Comparing crystals of space group Cm that contain arsenic by minimum optical phonon frequency, volume per atom, shear modulus and bulk modulus

The following table holds results for 10 crystals of space group Cm that contain arsenic, namely their minimum optical phonon frequency, volume per atom, shear modulus and bulk modulus. These were computed with PET-OMat-S in UPET.

```
crystal       min. optical phonon at Γ (cm⁻¹)  volume per atom (Å³)  shear modulus (GPa)  bulk modulus (GPa)
Al3InBi3As                                 24                 32.21                   21                  42
Ga3In4Sb4As3                               38                 30.66                   25                  44
Ga6SbAs5                                   43                 24.83                   35                  54
AlGa6SbAs6                                 56                 24.66                   36                  57
Al2Ga4As5P                                 55                 23.22                   40                  64
Y2Sc3InAs6                                 49                 22.68                   39                  74
Ga5AsP3N                                   68                 19.27                   51                  79
Ni2SbAs                                    23                 15.99                   40                 114
Al5InAs2N4                                 51                 14.97                   44                 112
AlB3AsN3                                  145                 10.65                   75                 144
```

As a general tendency, the volume per atom and the bulk modulus move in opposite directions: crystals whose volume per atom is larger usually have a lower bulk modulus. One exception is Ni2SbAs compared with Al5InAs2N4: its volume per atom is larger, 15.99 Å³ against 14.97 Å³, but its bulk modulus of 114 GPa is higher than the 112 GPa of Al5InAs2N4. The volume per atom ranges from 10.65 Å³ for AlB3AsN3 to 32.21 Å³ for Al3InBi3As.